Change in volume per atom and distance to the site's neighbours across point defects in crystals that contain aluminium

Below are 7 point defects in crystals that contain aluminium. For each, change in volume per atom and distance to the site's neighbours were computed with PBEsol in the unnamed plane-wave code.

| crystal | crystal structure | defect | change in volume (%) | mean distance to neighbours (Å) |
|---|---|---|---|---|
| Al5As3P2 | R3m | Pb-doped, cell of 40 atoms | 1.641 | 2.6844 |
| Ti2AlN | P6_3/mmc | 25% Pb | 18.912 | 3.0687 |
| Al2Ga3InSb6 | P31m | Si-doped, cell of 36 atoms | 0.042 | 2.6336 |
| AlRu | CsCl type | 25% Gd | 15.324 | 2.7361 |
| YAlO3 | R32 | Zn-doped, cell of 40 atoms | 1.476 | 2.1913 |
| Al | hcp | 3.12% In | 1.997 | 2.9267 |
| TiAl3 | I4/mmm | 8.33% Hg | 1.935 | 2.8371 |

Ti2AlN with 25% Pb has the largest change in volume per atom in the table, 18.912 %. Si-doped Al2Ga3InSb6 has the smallest change in volume per atom, 0.042 %. Sort the rows by change in volume per atom, and the distance to the site's neighbours mostly rises along with it. AlRu with 25% Gd and Al with 3.12% In go against this. AlRu with 25% Gd has the larger change in volume per atom (15.324 % against 1.997 %) but the smaller distance to the site's neighbours (2.7361 Å against 2.9267 Å).